**Calculated maximum atomic spin moment and density of states near the Fermi level of manganese-doped crystals**

We calculated the maximum atomic spin moment and density of states near the Fermi level of 11 manganese-doped crystals with PBE. The calculations used VASP. The table gives the results.

```
crystal	crystal structure	defect	max. spin moment of an atom (μB)	DOS within 0.4 eV of the Fermi level (states/eV per atom)
AlFe3	Fm-3m	Mn-doped, cell of 32 atoms	2.4	1.02
Ta4Co2N	Fd-3m	Mn-doped, cell of 28 atoms	0.8	0.96
TaRe	Cmmm	Mn-doped, cell of 32 atoms	2.2	0.59
GaNi	CsCl type	Mn-doped, cell of 32 atoms	1.9	0.51
ScNb2VB4	Amm2	Mn-doped, cell of 32 atoms	1.3	0.47
CuAuSn8	C222	Mn-doped, cell of 40 atoms	2.6	0.45
TiAu4	I4/m	Mn-doped, cell of 30 atoms	4.1	0.44
ZrRu	CsCl type	Mn-doped, cell of 32 atoms	3.9	0.35
Cu	fcc	Mn-doped, cell of 27 atoms	3.6	0.34
TaN	P6_3/mmc	Mn-doped, cell of 32 atoms	2.6	0.29
InCu3O2	R-3m	Mn-doped, cell of 24 atoms	3.8	0.17
```

The density of states near the Fermi level is highest for Mn-doped AlFe3, at 1.02 states/eV per atom, and lowest for Mn-doped InCu3O2, at 0.17 states/eV per atom. Maximum atomic spin moment and density of states near the Fermi level mostly run in opposite directions. A larger maximum atomic spin moment usually comes with a lower density of states near the Fermi level. Mn-doped AlFe3 and Mn-doped ScNb2VB4 go against this trend. The maximum atomic spin moment of Mn-doped AlFe3 is larger (2.4 μB against 1.3 μB). Yet its density of states near the Fermi level is higher: 1.02 states/eV per atom against 0.47 states/eV per atom.